### Films that contain zirconium, computed surface energy and mean nearest-neighbour distance

This table holds surface energy and mean nearest-neighbour distance for 10 films that contain zirconium, all calculated in UPET at the PET-OMAD-S level.

```
crystal	crystal structure	film	surface energy (J/m²)	mean nearest-neighbour distance (Å)
ZrHfS4(010)	P2_1/m	5.6 Å	1.1	2.491
ZrTiC2(110)	P4/mmm	15.9 Å	1.7	2.199
ZrTiN2(110)	P4/mmm	8.9 Å	1.3	2.123
Zr4ZnPt(100)	C2/m	10.9 Å	2.0	2.751
ZrHf(10-10)	R-3m	3.6 Å	1.6	2.930
ZrSiO4(001)	I4_1/a	7.8 Å	1.0	1.735
ZrTe(11-20)	WC type	7.6 Å	1.1	2.848
ZrPtSi(110)	half-Heusler	10.7 Å	2.1	2.547
ZrTiO4(110)	C2/m	3.7 Å	0.7	1.856
Zr5Te4(110)	I4/m	22.8 Å	0.6	2.913
```

In this set, mean nearest-neighbour distance does not follow surface energy in any clear way. Of all entries, ZrPtSi(110) shows the highest surface energy (2.1 J/m²) and Zr5Te4(110) the lowest (0.6 J/m²).